# Calculated mean nearest-neighbour distance, Debye temperature and elastic constant C33 of crystals of space group I-42m

This page collects calculated mean nearest-neighbour distance, Debye temperature and elastic constant C33 for 14 crystals of space group I-42m. The calculations used MACE-MPA-0 as implemented in MACE. The mean atomic mass is not a calculated result. It follows from the formula.

| crystal | mean atomic mass (u) | mean nearest-neighbour distance (Å) | elastic Debye temperature (K) | C33 (GPa) |
|---|---|---|---|---|
| MgBe3O4 | 14.42 | 1.7114 | 939.6 | 215.27 |
| ZnBe3O4 | 19.55 | 1.7093 | 832.0 | 236.19 |
| Zn3CdO4 | 46.57 | 2.0328 | 339.4 | 136.73 |
| Cu2PS4 | 40.90 | 2.1329 | 282.2 | 57.02 |
| ZnBeSn2As4 | 76.44 | 2.4049 | 267.8 | 88.54 |
| Ga4GeSb2Te | 90.33 | 2.5604 | 229.8 | 66.49 |
| Zn2AlCuTe4 | 91.46 | 2.6427 | 216.5 | 61.06 |
| KAg2PS4 | 51.76 | 2.3406 | 208.8 | 29.11 |
| Cs3NbO8 | 51.64 | 1.9266 | 208.7 | 52.19 |
| Li2HgSiSe4 | 69.80 | 2.4179 | 203.6 | 43.19 |
| Cu3PTe4 | 91.50 | 2.5677 | 188.1 | 66.07 |
| Zn2GaAgTe4 | 102.34 | 2.6959 | 186.5 | 53.00 |
| Mg2ZnHgTe4 | 103.12 | 2.7540 | 174.5 | 48.56 |
| CaCu2SnSe4 | 75.22 | 2.5339 | 158.6 | 49.15 |

ZnBe3O4 has the highest elastic constant C33, at 236.19 GPa. KAg2PS4 has the lowest, at 29.11 GPa. Crystals with a higher elastic constant C33 mostly have a higher Debye temperature as well. An exception appears with Zn2GaAgTe4, whose elastic constant C33 of 53.00 GPa exceeds that of KAg2PS4 (29.11 GPa). Its Debye temperature, 186.5 K, is nevertheless lower than that of KAg2PS4, 208.8 K. Ga4GeSb2Te and Cu2PS4 also go against the trend: Ga4GeSb2Te has the higher elastic constant C33 (66.49 GPa against 57.02 GPa), yet its Debye temperature is lower than that of Cu2PS4 (229.8 K against 282.2 K). The 3 crystals that contain beryllium have a mean elastic constant C33 of 180.00 GPa, the others one of 60.23 GPa.

Not every crystal listed here is known to be possible to make, and some exist only as calculations.